Table of mean nearest-neighbour distance, energy above the bulk and layer spacing for sheets that contain tin

Listed here are the mean nearest-neighbour distance, energy above the bulk and layer spacing of 8 sheets that contain tin. Each value was computed with SevenNet-l3i5+D3(BJ) in SevenNet.

| crystal | form | mean nearest-neighbour distance (Å) | energy above the bulk (J/m²) | layer spacing (Å) |
|---|---|---|---|---|
| SnPb3O4 | 2 layers | 2.2219 | 0.4 | 5.87 |
| MgSn5O6 | 2 layers | 2.1509 | 0.4 | 4.83 |
| Hf2SnS6 | 2 layers | 2.5478 | 0.4 | 5.76 |
| HfSn3Se8 | 3 layers | 2.7004 | 0.4 | 6.13 |
| SnO2 | 3 layers | 2.1183 | 0.3 | 4.47 |
| SnSe2 | 3 layers | 2.7284 | 0.3 | 6.14 |
| SnSeS | 4 layers | 2.6407 | 0.3 | 6.02 |
| SnS2 | 3 layers | 2.5805 | 0.3 | 5.89 |

Of these crystals, SnSe2 has the largest layer spacing, at 6.14 Å. SnO2 has the smallest layer spacing, at 4.47 Å. Where the mean nearest-neighbour distance is larger, the layer spacing is mostly larger as well. Not every pair fits. For Hf2SnS6 the mean nearest-neighbour distance is 2.5478 Å, for SnPb3O4 it is 2.2219 Å, so Hf2SnS6 has the larger mean nearest-neighbour distance. Its layer spacing, 5.76 Å, is still smaller than that of SnPb3O4, 5.87 Å. The mean layer spacing is 5.06 Å for the 3 crystals that contain oxygen and 5.99 Å for the rest.